Band gap and effective electron mass across single layers

VASP calculations with r2SCAN gave the band gap and effective electron mass of the 6 single layers set out in the table. These runs used structures relaxed previously with rev-vdW-DF2.

```json
[
  {"crystal": "HfPtSe2S2", "band gap (eV)": 0.754, "electron mass (mₑ)": 0.42},
  {"crystal": "CrSiTe3", "band gap (eV)": 0.844, "electron mass (mₑ)": 0.49},
  {"crystal": "ScGeBiTe4", "band gap (eV)": 1.044, "electron mass (mₑ)": 0.52},
  {"crystal": "MoS2", "band gap (eV)": 1.861, "electron mass (mₑ)": 0.46},
  {"crystal": "LiH2NO3", "band gap (eV)": 2.910, "electron mass (mₑ)": 2.98},
  {"crystal": "BN", "band gap (eV)": 5.251, "electron mass (mₑ)": 0.93}
]
```

The band gap is largest for BN (5.251 eV) and smallest for HfPtSe2S2 (0.754 eV). On the whole, crystals with a larger band gap also have a larger effective electron mass. The tendency is not without exceptions. MoS2 goes against this: its band gap is larger than that of CrSiTe3 (1.861 eV against 0.844 eV), yet its effective electron mass is smaller (0.46 mₑ against 0.49 mₑ).